Table of maximum shift of a host atom and outward shift of the neighbours for lutetium vacancies

The table lists the calculated maximum shift of a host atom and outward shift of the neighbours of 6 lutetium vacancies, obtained with r2SCAN in the unnamed code.

| crystal | crystal structure | defect | max. shift of a host atom (Å) | mean outward shift of neighbours (Å) |
|---|---|---|---|---|
| LuCu5 | F-43m | Lu vacancy, cell of 23 atoms | 0.04 | -0.04 |
| LuPd3 | Cu3Au type | Lu vacancy, cell of 31 atoms | 0.04 | -0.04 |
| LuVO4 | I4_1/amd | Lu vacancy, cell of 35 atoms | 0.14 | 0.08 |
| Lu2O3 | Ia-3 | Lu vacancy (site 2 of 2), cell of 39 atoms | 0.32 | 0.31 |
| LuAsO4 | I4_1/amd | Lu vacancy, cell of 47 atoms | 0.17 | 0.09 |
| Lu2AlGaB8 | Amm2 | Lu vacancy, cell of 23 atoms | 0.22 | -0.02 |

Crystals that contain oxygen (3 in the table) average 0.16 Å in outward shift of the neighbours, the others -0.03 Å. In general, the maximum shift of a host atom is larger for crystals whose outward shift of the neighbours is larger. One exception is the Lu vacancy in LuVO4, whose outward shift of the neighbours (0.08 Å) is larger than that of the Lu vacancy in Lu2AlGaB8 (-0.02 Å) while its maximum shift of a host atom (0.14 Å) is smaller than that of the Lu vacancy in Lu2AlGaB8 (0.22 Å).